# Minimum direct gap and formation energy of crystals of four elements

Below you'll find minimum direct gap and formation energy for 10 crystals of four elements. These are calculated values. I used CP2K with PBE+D3(BJ). The mean atomic mass column comes straight from the formula, not from the calculations.

```
crystal    structure  minimum direct gap (eV)  formation energy (eV/atom)  mean atomic mass (u)
Ga5SbAs3P         Cm                     0.22                      −0.280                    73
In4TeSe2S       P3m1                     0.23                      −0.446                    97
AlGaSbAs        Pmm2                     0.34                      −0.209                    73
ZnCdTeSe         R3m                     0.67                      −0.554                    96
GaB5P2N4        Amm2                     0.99                      −0.312                    20
ZnCdSn2O4     P4/nmm                     1.17                      −1.062                    60
MgZnSn2O4     P4/nmm                     1.56                      −1.446                    49
Al2GaAsP2      I-4m2                     1.75                      −0.496                    43
BaBiBrO2        I4mm                     2.05                      −1.967                    92
LiBiH4O4        P2/m                     2.55                      −1.169                    28
```

Formation energy and minimum direct gap tend to go opposite ways. Where the formation energy is higher, the minimum direct gap is usually smaller. Compare Al2GaAsP2 with ZnCdSn2O4. Al2GaAsP2 has a higher formation energy (−0.496 eV/atom against −1.062 eV/atom). Its minimum direct gap, though, is larger: 1.75 eV against 1.17 eV.